For 18 crystals of two elements, the densities of states near the Fermi level were calculated with PBE in PySCF 2.15.1. The results are given below. The calculations use geometries relaxed earlier with PBEsol. Mean atomic masses are taken from the chemical formulas, not from the calculations.

| crystal | mean atomic mass (u) | DOS within 0.2 eV of the Fermi level (states/eV per atom) |
|---|---|---|
| SiC (rock salt) | 20.0 | 0.1 |
| TiC (P6_3mc) | 29.9 | 0.1 |
| CrSi (P2_13) | 40.0 | 1.0 |
| NiSi (zinc blende) | 43.4 | 0.5 |
| NbSi2 (P6_222) | 49.7 | 0.4 |
| NbN (WC type) | 53.5 | 0.1 |
| PdSi (P2_13) | 67.3 | 0.3 |
| Ni2Pd (P-6m2) | 74.6 | 1.9 |
| PrN (rock salt) | 77.5 | 3.2 |
| GdN (rock salt) | 85.6 | 0.0 |
| CuSn (NiAs type) | 91.1 | 0.3 |
| GdS (rock salt) | 94.7 | 0.4 |
| WP (Pnma) | 107.4 | 0.4 |
| Ag3Sb (Pmmn) | 111.3 | 0.2 |
| TiOs (CsCl type) | 119.0 | 0.2 |
| HfNb (R-3m) | 135.7 | 1.4 |
| IrSn2 (fluorite) | 143.2 | 0.4 |
| LuPt3 (Cu3Au type) | 190.1 | 0.7 |

Knowing the density of states near the Fermi level of a crystal here says little about its mean atomic mass.